This page gathers volume per atom and density for 9 crystals that contain hafnium. None of these numbers are measured. They come from PBE calculations run in GPAW 26.7.0. We list the mean atomic mass for reference. It is obtained from the formula alone.

| crystal | structure | mean atomic mass (u) | volume per atom (Å³) | density (g/cm³) |
|---|---|---|---|---|
| HfTi3S7O | Amm2 | 46.88 | 19.6 | 3.96 |
| HfSi3Ge2C2 | Cmm2 | 54.00 | 16.5 | 5.45 |
| SrHfO3 | Amm2 | 62.82 | 14.4 | 7.25 |
| ZrHfS4 | P-4m2 | 66.33 | 20.7 | 5.33 |
| HfO2 | P4_2/mnm | 70.16 | 12.9 | 9.04 |
| Hf2TiN3 | I4/mmm | 74.48 | 11.2 | 11.04 |
| HfCrC | Pnma | 80.83 | 13.4 | 10.04 |
| HfPbO3 | Amm2 | 86.74 | 14.7 | 9.77 |
| HfPbO3 | cubic perovskite | 86.74 | 14.5 | 9.94 |

Crystals with a larger volume per atom tend to have a lower density, though not in every case. Compare HfPbO3 (Amm2) with SrHfO3: HfPbO3 (Amm2) has a larger volume per atom (14.7 Å³ versus 14.4 Å³), and still its density of 9.77 g/cm³ is higher than the 7.25 g/cm³ of SrHfO3.

Why is HfPbO3 (Amm2) denser than SrHfO3 when its volume per atom is larger? The answer lies entirely in the masses. The atoms of HfPbO3 (Amm2) weigh 86.74 u on average, those of SrHfO3 only 62.82 u. A further counterexample: HfPbO3 (cubic perovskite) has a larger volume per atom than HfO2 (14.5 Å³ and 12.9 Å³), yet the density of HfPbO3 (cubic perovskite) is higher, at 9.94 g/cm³ against 9.04 g/cm³ for HfO2. The larger volume per atom of HfPbO3 (cubic perovskite) would by itself make it less dense than HfO2. It is denser all the same, because its atoms are heavier on average: 86.74 u compared with 70.16 u. The density ranges from 3.96 g/cm³ for HfTi3S7O up to 11.04 g/cm³ for Hf2TiN3.